### Density and mean nearest-neighbour distance of crystals of space group P3m1

Listed are 8 crystals of space group P3m1. For each, density and mean nearest-neighbour distance were calculated with PBE, using Quantum ESPRESSO.

```
crystal      density (g/cm³)  mean nearest-neighbour distance (Å)
Mg2PCl                   2.2                               2.5168
AlBP2                    2.6                               2.0931
Sc2SeC                   3.5                               2.2463
Na2Li2TeSe3              3.6                               2.7450
Si4Ge3C                  3.8                               2.2267
Si6GeSn5                 4.3                               2.5019
Si6Ge3Pb2C5              5.5                               2.1128
AgPd                    10.8                               2.8305
```

There is no evident relation between mean nearest-neighbour distance and density among these crystals.